For 9 crystals that contain oxygen, the minimum optical phonon frequency, maximum zone-centre phonon frequency without LO shift, elastic constant C12 and elastic constant C11 were calculated with rigid-ion Morse in LAMMPS and are given in the table.

| crystal | min. optical phonon at Γ (cm⁻¹) | max. phonon at Γ, no LO shift (cm⁻¹) | C12 (GPa) | C11 (GPa) |
|---|---|---|---|---|
| SiGeO4 (F-43m) | 75.1 | 1111.5 | 109 | 152.5 |
| Al2NiO4 (spinel) | 198.5 | 957.6 | 193 | 283.6 |
| Ca6Ti2ZnCoO12 (R32) | 105.4 | 801.5 | 93 | 183.6 |
| BaLi2O2 (I4_1/amd) | -86.3 | 960.5 | 7 | 88.7 |
| Mg2SnO4 (spinel) | 138.6 | 828.7 | 136 | 173.5 |
| CaZn3O4 (P-43m) | 154.2 | 646.2 | 117 | 139.7 |
| Sr2SiO4 (I4/mmm) | 130.2 | 798.1 | 103 | 162.1 |
| BaZrFe2O6 (P4/mmm) | -184.5 | 880.9 | 191 | 221.3 |
| Ba4CaO5 (I4/m) | -83.3 | 413.0 | 38 | 131.6 |

In general, the elastic constant C11 is higher where the elastic constant C12 is higher. Compared with Ca6Ti2ZnCoO12, CaZn3O4 goes against the tendency. Its elastic constant C12 is higher (117 GPa against 93 GPa), but its elastic constant C11 is lower (139.7 GPa against 183.6 GPa). The elastic constant C12 ranges from 7 GPa for BaLi2O2 to 193 GPa for Al2NiO4. The phonon frequencies are tabulated with imaginary values written as negative numbers. A structure with an imaginary frequency is not stable in this form.